Using VASP 6.6.1, the density, volume per atom and formation energy of the 9 crystals that contain barium collected in this table were computed with r2SCAN.

| crystal | density (g/cm³) | volume per atom (Å³) | formation energy (eV/atom) |
|---|---|---|---|
| BaZrAl8 (C2/m) | 3.6 | 20.7 | -0.161 |
| BaZn2As2 (I4/mmm) | 6.0 | 23.1 | -0.814 |
| BaAg2GeS4 (I-42m) | 4.9 | 23.7 | -0.939 |
| BaSrTi2Te6 (P-6m2) | 5.6 | 32.1 | -1.187 |
| Ba2TiSnS6 (P4mm) | 4.1 | 25.8 | -1.520 |
| Ba4Ge2TeSe4S3 (Pm) | 4.7 | 31.2 | -1.585 |
| KBaTa2O6 (Fm-3m) | 7.9 | 13.3 | -3.100 |
| BaZrHfSnO6 (I-4) | 7.3 | 14.2 | -3.160 |
| Ba2SrHf3O9 (Cmmm) | 8.1 | 14.2 | -3.742 |

Moving to entries with a higher density, one usually finds that the formation energy is lower. This does not hold for BaZn2As2 compared with Ba2TiSnS6. With a higher density, 6.0 g/cm³ versus 4.1 g/cm³, BaZn2As2 nonetheless has a higher formation energy, -0.814 eV/atom versus -1.520 eV/atom. The lowest density is found for BaZrAl8 (3.6 g/cm³), the highest density for Ba2SrHf3O9 (8.1 g/cm³). A mean density of 7.8 g/cm³ is found for the 3 entries that contain oxygen, while the remaining entries give 4.8 g/cm³.